Calculated values of mean nearest-neighbour distance, band gap and effective hole mass are tabulated for 6 crystals of space group Pm. The method is rev-vdW-DF2 and the program VASP 6.6.1.

| crystal | mean nearest-neighbour distance (Å) | band gap (eV) | hole mass (mₑ) |
|---|---|---|---|
| Bi4SeS3Cl4 | 2.7615 | 1.69 | 0.806 |
| W2Mo2TeSe7 | 2.5559 | 0.85 | 1.005 |
| WMo3Se4S4 | 2.4543 | 0.75 | 0.924 |
| WMo3Te6Se2 | 2.6392 | 0.72 | 1.390 |
| W3MoTeSe3S4 | 2.4751 | 0.65 | 0.942 |
| WMo3Te4Se4 | 2.6054 | 0.63 | 1.579 |

There is a general tendency for the band gap to decrease as the effective hole mass increases. The tendency does not hold for W2Mo2TeSe7 and WMo3Se4S4. Although W2Mo2TeSe7 has the larger effective hole mass of the two (1.005 mₑ, 0.924 mₑ), its band gap of 0.85 eV is larger than the 0.75 eV of WMo3Se4S4. The extremes of band gap are Bi4SeS3Cl4 with 1.69 eV and WMo3Te4Se4 with 0.63 eV.